## Calculated band gap, ionisation energy and electron affinity of films that contain zinc

Calculated values of band gap, ionisation energy and electron affinity follow for 8 films that contain zinc. Method: PBEsol. Program: SIESTA. The structures used here were relaxed in advance at the PBE level.

```
crystal          crystal structure    film  band gap (eV)  ionisation energy (eV)  electron affinity (eV)
Ba2ZnMoO6(110)               Fm-3m   5.8 Å            2.2                   5.029                    2.86
CaZn2Sb2(11-20)              P-3m1   9.0 Å            0.9                   3.980                    3.08
Sr2ZnWO6(010)               P2_1/c  11.4 Å            2.0                   5.425                    3.40
MgZnO2(11-20)                 R-3m   7.6 Å            0.7                   4.620                    3.92
Zn4CdSe5(100)                I-4m2   8.2 Å            1.8                   5.795                    4.01
ZnSiSb2(11-20)                 R3m   4.3 Å            0.7                   4.969                    4.26
ZnSnN2(11-20)                  R3m   8.5 Å            0.1                   4.996                    4.85
ZnSnO3(100)                   C2/m   6.3 Å            0.5                   6.244                    5.71
```

ZnSnO3(100) has the largest electron affinity in the table, at 5.71 eV, and Ba2ZnMoO6(110) the smallest, at 2.86 eV. Broadly, as the electron affinity rises here, the band gap falls. Not every pair follows the tendency. Sr2ZnWO6(010) has a larger electron affinity than CaZn2Sb2(11-20) (3.40 eV and 3.08 eV), but its band gap is larger (2.0 eV and 0.9 eV).